## Computed volume per atom, formation energy and maximum atomic spin moment of crystals of three elements

For 16 crystals of three elements I calculated the volume per atom, formation energy and maximum atomic spin moment with PBE+U, running the calculations in VASP 6.6.1. The results are in the table that follows. The column for mean atomic mass needs no calculation. It follows from the formula of each crystal.

```
crystal            mean atomic mass (u)  volume per atom (Å³)  formation energy (eV/atom)  max. spin moment of an atom (μB)
CsMn2F5 (Imma)                    42.22                 18.64                      −2.899                              4.67
Co3P2O9 (I4cm)                    27.34                 13.25                      −1.956                              2.82
Zn3FeO4 (Pmn2_1)                  39.50                 12.62                      −1.689                              3.71
Mg3Mn2O6 (R-3c)                   25.34                 10.61                      −2.356                              4.53
CoAg2F5 (C2/c)                    46.21                 14.23                      −1.755                              3.19
Y2Mn2O7 (Fd-3m)                   36.33                 11.44                      −2.905                              3.20
Eu4Zn3Si5 (P-6m2)                 78.70                 23.03                      −0.435                              6.72
K2Ni3O4 (C2/c)                    35.36                 14.68                      −1.202                              1.76
GdNiGe3 (P2/m)                    86.77                 18.55                      −0.567                              6.91
Gd2Pt3Si2 (Pbam)                 136.56                 18.32                      −1.149                              6.89
BaMn3O7 (Pmmn)                    37.65                 15.29                      −1.876                              3.02
Gd2CdAu2 (P4/mbm)                164.17                 24.56                      −0.723                              7.00
EuOs4B4 (P4_2/n)                 106.24                 12.98                      −0.261                              6.61
Cr3Fe3O8 (Cm)                     32.25                 11.18                      −2.045                              4.29
Sr4Fe6O13 (Fmm2)                  38.85                 18.42                      −2.209                              4.21
EuTiGe2 (Cmmm)                    86.27                 22.10                      −0.445                              6.71
```

- The maximum atomic spin moment ranges from 1.76 μB for K2Ni3O4 to 7.00 μB for Gd2CdAu2.
- Crystals with a larger maximum atomic spin moment mostly have a higher mean atomic mass as well.
- The tendency does not hold for Mg3Mn2O6 and CoAg2F5. The maximum atomic spin moment of Mg3Mn2O6 is 4.53 μB and that of CoAg2F5 is 3.19 μB, but the mean atomic mass of Mg3Mn2O6, 25.34 u, is lower than the 46.21 u of CoAg2F5.
- A similar maximum atomic spin moment does not guarantee a similar mean atomic mass. GdNiGe3 has 6.91 μB and Gd2CdAu2 has 7.00 μB, but their mean atomic masses are 86.77 u and 164.17 u.